## Calculated Debye temperature, bulk modulus and formation energy for crystals of space group P3m1 that contain phosphorus

We calculated Debye temperature, bulk modulus and formation energy for 6 crystals of space group P3m1 that contain phosphorus with PET-OMat-S in UPET, and the results are collected in the table below.

```json
[
  {"crystal": "Cr2W2PN3", "elastic Debye temperature (K)": 579.4, "bulk modulus (GPa)": 237, "formation energy (eV/atom)": -0.3299},
  {"crystal": "In6SbP5", "elastic Debye temperature (K)": 256.4, "bulk modulus (GPa)": 52, "formation energy (eV/atom)": -0.1790},
  {"crystal": "In3As2P", "elastic Debye temperature (K)": 252.8, "bulk modulus (GPa)": 51, "formation energy (eV/atom)": -0.2261},
  {"crystal": "CdSnP2", "elastic Debye temperature (K)": 243.8, "bulk modulus (GPa)": 51, "formation energy (eV/atom)": -0.0378},
  {"crystal": "Ga3BiSbP", "elastic Debye temperature (K)": 232.8, "bulk modulus (GPa)": 46, "formation energy (eV/atom)": -0.0829},
  {"crystal": "Sr2PH", "elastic Debye temperature (K)": 212.1, "bulk modulus (GPa)": 25, "formation energy (eV/atom)": -0.8073}
]
```

Sorting by Debye temperature mostly sorts by bulk modulus as well: crystals with a higher Debye temperature generally show a higher bulk modulus. Of all the crystals listed, Cr2W2PN3 has the highest Debye temperature (579.4 K) and Sr2PH the lowest (212.1 K).